## Values of mean nearest-neighbour distance and surface energy for a set of films with (001) faces

Below are the mean nearest-neighbour distance and surface energy of 10 films with (001) faces, all calculated with MACE-MPA-0 in MACE.

| crystal | crystal structure | film | mean nearest-neighbour distance (Å) | surface energy (J/m²) |
|---|---|---|---|---|
| SnAs(001) | rock salt | 17.1 Å | 2.818 | 0.32 |
| YInN2(001) | I4_1/amd | 4.7 Å | 2.277 | 0.88 |
| AuPt3(001) | C2/c | 9.1 Å | 2.783 | 1.32 |
| ZrN(001) | rock salt | 11.4 Å | 2.241 | 1.40 |
| FeSi(001) | P2_13 | 6.7 Å | 2.302 | 2.13 |
| CoIrGe2(001) | P2_1 | 4.8 Å | 2.455 | 1.08 |
| CuP2(001) | P2_1/c | 7.0 Å | 2.191 | 0.87 |
| ScTaO4(001) | P2_1 | 5.1 Å | 1.951 | 1.52 |
| BiPO4(001) | Cmcm | 10.8 Å | 1.683 | 0.36 |
| HfO2(001) | rutile | 8.0 Å | 2.010 | 2.04 |

No clear link shows up between the surface energy and the mean nearest-neighbour distance in this set. The largest mean nearest-neighbour distance belongs to SnAs(001) (2.818 Å), while BiPO4(001) has the smallest (1.683 Å).